Below are the elastic constant C13, volume per atom, minimum optical phonon frequency and density of 17 crystals that contain gold, all calculated with EAM using LAMMPS 22 Jul 2025.

```
crystal,structure,C13 (GPa),volume per atom (Å³),min. optical phonon at Γ (cm⁻¹),density (g/cm³)
TiAg2Au,P4/mmm,119.1,17.5,108.19,10.91
Ag3Au2Pd3,P4mm,127.5,16.0,70.10,13.42
Ag2Au3Pt,P4mm,124.4,16.5,38.58,16.77
MgAlAu2,P6_3/mmc,66.6,19.3,47.97,9.58
Mg3Au8Pd,P-4m2,105.2,18.3,18.77,13.27
Ta8Au,I4/mmm,146.9,18.2,59.51,16.67
Au5Pt3,P4mm,162.9,16.3,25.24,19.94
Ni5Au3,I4/mmm,125.7,13.3,22.38,13.79
Au5Pd3,I4/mmm,162.4,16.1,56.39,16.80
FeNi4Au2,R-3m,89.9,13.0,33.60,12.52
Au5Pd3,P4mm,163.6,16.1,34.96,16.78
Ni7Au,P4/mmm,141.5,11.6,102.78,10.87
Fe6AuPt,P4/mmm,135.6,12.4,84.10,12.14
NiAu2Pd,P4/mmm,149.2,14.9,68.77,15.53
NiAg2Au4Pt,P4/mmm,139.9,16.1,-38.37,16.23
Au6PdPt,P4/mmm,162.9,16.4,58.53,18.76
Al2Cu2Au3Pd2,P3m1,76.2,15.6,31.36,11.65
```

Of the crystals in the table, Au5Pd3 (P4mm) has the highest elastic constant C13, at 163.6 GPa, and MgAlAu2 has the lowest elastic constant C13, at 66.6 GPa. Crystals with a higher density mostly have a higher elastic constant C13 as well. An exception to this is Ag2Au3Pt. Its density (16.77 g/cm³) is higher than that of Ni7Au (10.87 g/cm³), yet its elastic constant C13 (124.4 GPa) is lower than the 141.5 GPa of Ni7Au. Ag2Au3Pt and Au5Pd3 (P4mm) have nearly the same density (16.77 g/cm³ and 16.78 g/cm³) but clearly different values of the elastic constant C13 (124.4 GPa and 163.6 GPa). Any negative frequency in this table is an imaginary frequency. Its presence means that the structure is not stable in its current form.